Table of surface energy, work function and mean nearest-neighbour distance for a set of films with (0001) faces

For this screening we calculated the surface energy, work function and mean nearest-neighbour distance of 9 films with (0001) faces using PBE as implemented in GPAW 26.7.0, and the results are collected in the table.

```
crystal       crystal structure    film  surface energy (J/m²)  work function (eV)  mean nearest-neighbour distance (Å)
TaSi2(0001)              P6_422   8.8 Å                   2.33               4.224                                 2.60
TaSiGe(0001)             P3_212   6.7 Å                   2.01               4.270                                 2.63
WSi2(0001)               P6_422   8.9 Å                   1.92               4.333                                 2.50
Rh(0001)                    hcp  11.0 Å                   1.91               5.186                                 2.68
Al3Pt2(0001)              P-3m1  10.5 Å                   1.43               4.092                                 2.56
Mg3Au(0001)            P6_3/mmc   4.3 Å                   0.81               2.944                                 2.77
Al(0001)               P6_3/mmc   4.7 Å                   0.75               4.238                                 2.84
Ag(0001)               P6_3/mmc   7.2 Å                   0.72               4.452                                 2.92
Zn(0001)                    hcp  10.2 Å                   0.30               4.219                                 2.63
```

The largest work function belongs to Rh(0001) and the smallest work function to Mg3Au(0001), with 5.186 eV and 2.944 eV respectively. The mean nearest-neighbour distance does not follow the work function in any obvious way here.